Here are the maximum gap near the Fermi level and defect formation energy of 8 point defects in crystals that contain magnesium. None of these values is taken from experiment: each comes from my own r2SCAN calculation in GPAW.

```json
[
  {"crystal": "MgSe2O5", "crystal structure": "Pbcn", "defect": "Mg vacancy, cell of 31 atoms", "max. gap near the Fermi level (eV)": 2.088, "defect formation energy (eV)": 8.62},
  {"crystal": "Mg4ZnCdO6", "crystal structure": "P2/m", "defect": "O vacancy (site 3 of 4), cell of 23 atoms", "max. gap near the Fermi level (eV)": 1.300, "defect formation energy (eV)": 7.20},
  {"crystal": "KMgBi", "crystal structure": "P4/nmm", "defect": "Ar interstitial, cell of 25 atoms", "max. gap near the Fermi level (eV)": 1.053, "defect formation energy (eV)": 1.16},
  {"crystal": "Mg4SiSnO8", "crystal structure": "F-43m", "defect": "Sn-on-Mg antisite, cell of 28 atoms", "max. gap near the Fermi level (eV)": 1.881, "defect formation energy (eV)": 5.98},
  {"crystal": "KMgF3", "crystal structure": "cubic perovskite", "defect": "Mg vacancy, cell of 39 atoms", "max. gap near the Fermi level (eV)": 8.330, "defect formation energy (eV)": 14.13},
  {"crystal": "Mg3In2SiO8", "crystal structure": "Cm", "defect": "In vacancy (site 1 of 2), cell of 27 atoms", "max. gap near the Fermi level (eV)": 2.358, "defect formation energy (eV)": 9.59},
  {"crystal": "MgCdSeS", "crystal structure": "P3m1", "defect": "Se-on-S antisite, cell of 36 atoms", "max. gap near the Fermi level (eV)": 1.971, "defect formation energy (eV)": 0.27},
  {"crystal": "MgHgTe2", "crystal structure": "R3m", "defect": "Hg interstitial, cell of 29 atoms", "max. gap near the Fermi level (eV)": 0.547, "defect formation energy (eV)": 1.30}
]
```

Crystals with a larger maximum gap near the Fermi level mostly have a higher defect formation energy as well. The tendency does not hold for the Se-on-S antisite in MgCdSeS and the O vacancy in Mg4ZnCdO6: although the maximum gap near the Fermi level of the Se-on-S antisite in MgCdSeS (1.971 eV) is larger than that of the O vacancy in Mg4ZnCdO6 (1.300 eV), the defect formation energy of the Se-on-S antisite in MgCdSeS (0.27 eV) is lower than that of the O vacancy in Mg4ZnCdO6 (7.20 eV). The defect formation energy is highest for the Mg vacancy in KMgF3, with 14.13 eV, and lowest for the Se-on-S antisite in MgCdSeS, with 0.27 eV. The defect energies are for neutral defects, with atoms exchanged with the pure elements.